Here are 17 crystals of two elements together with their formation energies. These values are calculated, not measured: the method is PET-OMat-S, and the program is UPET. Unlike the other columns, the mean atomic mass was not calculated with the method above but worked out from the formula.

\begin{tabular}{lrrr}
\hline
crystal & structure & formation energy (eV/atom) & mean atomic mass (u) \\
\hline
Ag3Ir & Cu3Au type & 0.3983 & 129 \\
NiGe & zinc blende & 0.2703 & 66 \\
FeRu & Cmmm & 0.2679 & 78 \\
CoAu & P4/mmm & 0.2545 & 128 \\
CuRh & Pmma & 0.1171 & 83 \\
Ni3Pd & P-3m1 & 0.0972 & 71 \\
Mn3Co4 & R-3m & 0.0663 & 57 \\
FeNi & WC type & -0.0018 & 57 \\
TaW & Cmme & -0.0454 & 182 \\
Ni2Pt & Immm & -0.0754 & 104 \\
CaNi5 & P6/mmm & -0.1093 & 56 \\
Ga3Co & P4\_2/mnm & -0.2565 & 67 \\
VAl3 & I4/mmm & -0.2837 & 33 \\
SrGa2 & P6/mmm & -0.4961 & 76 \\
YBi2 & Cmcm & -0.5142 & 169 \\
Cs2Se5 & P2\_12\_12\_1 & -0.6305 & 94 \\
Ta2Se3 & P2\_1/m & -0.7318 & 120 \\
\hline
\end{tabular}

The formation energy ranges from -0.7318 eV/atom for Ta2Se3 up to 0.3983 eV/atom for Ag3Ir. If we sort the crystals by mean atomic mass, the formation energy values come out in no recognisable order. NiGe and Ga3Co are close in mean atomic mass (66 u and 67 u) and still differ clearly in formation energy (0.2703 eV/atom and -0.2565 eV/atom).